# Point defects in crystals that contain selenium: change in volume per atom and distance to the site's neighbours

The change in volume per atom and distance to the site's neighbours of 14 point defects in crystals that contain selenium are collected here. Each value is the result of a calculation with PET-OMat-S+D3(BJ) in UPET.

```json
[
  {"crystal": "HfSe2", "crystal structure": "CdI2 type", "defect": "Bi-doped, cell of 27 atoms", "change in volume (%)": 2.27, "mean distance to neighbours (Å)": 2.8628},
  {"crystal": "Mg3Zn3SeS5", "crystal structure": "P3m1", "defect": "Sb-doped, cell of 48 atoms", "change in volume (%)": 1.84, "mean distance to neighbours (Å)": 2.6246},
  {"crystal": "GaIn3Se4", "crystal structure": "Cm", "defect": "Pb-doped, +1% biaxial strain in the (10-10) plane, cell of 32 atoms", "change in volume (%)": 1.19, "mean distance to neighbours (Å)": 2.8388},
  {"crystal": "Sn4Se3S5", "crystal structure": "P3m1", "defect": "16.7% Br", "change in volume (%)": 0.92, "mean distance to neighbours (Å)": 2.9514},
  {"crystal": "Sn4SeS7", "crystal structure": "R3m", "defect": "7.14% As", "change in volume (%)": 0.79, "mean distance to neighbours (Å)": 2.7066},
  {"crystal": "Se", "crystal structure": "P3_121", "defect": "Cl-doped, +3% biaxial strain in the (0001) plane, cell of 27 atoms", "change in volume (%)": 0.35, "mean distance to neighbours (Å)": 2.6403},
  {"crystal": "Mg2Zn2HgSe5", "crystal structure": "I-4m2", "defect": "As-doped, cell of 50 atoms", "change in volume (%)": 0.17, "mean distance to neighbours (Å)": 2.4942},
  {"crystal": "WMoSe2S2", "crystal structure": "P3m1", "defect": "As-doped, cell of 48 atoms", "change in volume (%)": -0.26, "mean distance to neighbours (Å)": 2.5715},
  {"crystal": "Ga4TeSe2S", "crystal structure": "P3m1", "defect": "Sb-doped, cell of 32 atoms", "change in volume (%)": -0.67, "mean distance to neighbours (Å)": 2.6354},
  {"crystal": "MoSe2", "crystal structure": "P6_3/mmc", "defect": "Ge-doped, cell of 24 atoms", "change in volume (%)": -1.00, "mean distance to neighbours (Å)": 2.6079},
  {"crystal": "Sn2SeS3", "crystal structure": "Cm", "defect": "Nb-doped, cell of 24 atoms", "change in volume (%)": -1.23, "mean distance to neighbours (Å)": 2.5035},
  {"crystal": "HfPtSe2S2", "crystal structure": "Pm", "defect": "P-doped, cell of 24 atoms", "change in volume (%)": -1.35, "mean distance to neighbours (Å)": 2.5672},
  {"crystal": "PtSn2Se6", "crystal structure": "P-3m1", "defect": "Al-doped, cell of 36 atoms", "change in volume (%)": -1.51, "mean distance to neighbours (Å)": 2.6031},
  {"crystal": "ZrHf2Se3S3", "crystal structure": "P3m1", "defect": "V-doped, cell of 36 atoms", "change in volume (%)": -2.04, "mean distance to neighbours (Å)": 2.4855}
]
```

At one end of the distance to the site's neighbours column stands Sn4Se3S5 with 16.7% Br with 2.9514 Å. At the other end stands V-doped ZrHf2Se3S3 with 2.4855 Å. Crystals with a larger change in volume per atom tend to have a larger distance to the site's neighbours as well. Not every crystal fits. As-doped Mg2Zn2HgSe5 has the larger change in volume per atom (0.17 %, against -1.51 % for Al-doped PtSn2Se6) but the smaller distance to the site's neighbours (2.4942 Å, against 2.6031 Å).